Properties of crystals of three elements: effective electron mass, band gap and effective hole mass

Using CP2K, the effective electron mass, band gap and effective hole mass of 6 crystals of three elements were calculated with PBE+D3(BJ). The results are tabulated below. Before these calculations, the structures were relaxed with r2SCAN. The mean atomic mass is derived from the chemical formula rather than from the calculations.

```
crystal    structure  electron mass (mₑ)  band gap (eV)  hole mass (mₑ)  mean atomic mass (u)
K2PbBr6       P4/mnc                0.38            0.8             1.3                    85
LiInS2         I-42d                0.30            2.2             0.6                    46
Al2B3Sb5          C2                0.30            0.7             0.2                    70
LiInSe2        I-42d                0.21            1.6             0.4                    70
LiInTe2        I-42d                0.17            1.4             0.3                    94
Al2Ga3Sb5         C2                0.04            0.6             0.1                    87
```

- The band gap is largest for LiInS2 and smallest for Al2Ga3Sb5, with values of 2.2 eV and 0.6 eV respectively.
- Crystals with a larger effective hole mass mostly have a larger band gap as well.
- An exception is seen for K2PbBr6 and LiInSe2: K2PbBr6 has the larger effective hole mass of the two (1.3 mₑ against 0.4 mₑ), yet its band gap is smaller (0.8 eV against 1.6 eV).
- Averaged over the 3 crystals that contain indium, the band gap is 1.7 eV. The remaining crystals average 0.7 eV.
- The band gap decreases steadily down the group in the series LiInS2 2.2 eV, LiInSe2 1.6 eV, LiInTe2 1.4 eV, in which only one element is varied.